For 16 crystals of space group Pnma we calculated the mean nearest-neighbour distance and density with MACE-MPA-0 in MACE. The values are set out in the following table.

```
crystal	mean nearest-neighbour distance (Å)	density (g/cm³)
TaSi	2.4934	11.5
YPt	2.9065	10.5
Co3C	1.9299	8.8
Bi2Se3	2.8044	7.2
GaPbBO4	1.6757	6.4
Sr2WO5	2.0693	6.3
MnP	2.2445	6.2
CdTiO3	2.0441	6.1
CdSeO3	1.8595	5.6
V2O3	2.0244	5.0
MgZrO3	2.0692	4.6
YAl3Ni	2.5360	4.3
MnAsS	2.3659	4.3
CaTiO3	2.0506	3.9
CsSrBr3	3.1769	3.7
SrCO3	1.5619	3.6
```

The mean nearest-neighbour distance shows no clear dependence on the density in these results. The density ranges from 3.6 g/cm³ for SrCO3 to 11.5 g/cm³ for TaSi.